We calculate the mean nearest-neighbour distance and surface energy of 12 films with (10-10) faces with MACE-MPA-0 in MACE 0.3.16, and the following table reports the results.

| crystal | crystal structure | film | mean nearest-neighbour distance (Å) | surface energy (J/m²) |
|---|---|---|---|---|
| Sc2AlGa3N6(10-10) | P31m | 14.8 Å | 1.937 | 1.3 |
| MgCdO2(10-10) | R-3m | 4.5 Å | 2.035 | 1.3 |
| Ta2VC3(10-10) | P-3m1 | 8.1 Å | 2.050 | 2.7 |
| TiWC2(10-10) | R-3m | 3.5 Å | 2.055 | 2.6 |
| Nb2C(10-10) | CdI2 type | 13.5 Å | 2.168 | 2.7 |
| InP(10-10) | wurtzite | 7.3 Å | 2.523 | 0.5 |
| NbAl5(10-10) | P6_322 | 4.3 Å | 2.691 | 1.8 |
| MnPtTe2(10-10) | P-3m1 | 7.4 Å | 2.749 | 0.2 |
| CdTe(10-10) | wurtzite | 4.0 Å | 2.801 | 0.1 |
| CdPbTe2(10-10) | R-3m | 3.9 Å | 2.882 | 0.2 |
| TlSe(10-10) | P6_3/mmc | 4.5 Å | 2.942 | 0.1 |
| YMgTl(10-10) | P-62m | 19.6 Å | 3.019 | 1.0 |

If we separate the 3 crystals that contain carbon from the rest, their mean surface energy is 2.7 J/m², against 0.7 J/m² for the remainder. The table shows a general tendency for the mean nearest-neighbour distance to drop as the surface energy grows. One exception concerns Nb2C(10-10) and Sc2AlGa3N6(10-10): Nb2C(10-10) has the higher surface energy, 2.7 J/m² compared with 1.3 J/m², but its mean nearest-neighbour distance, 2.168 Å, is larger than the 1.937 Å of Sc2AlGa3N6(10-10).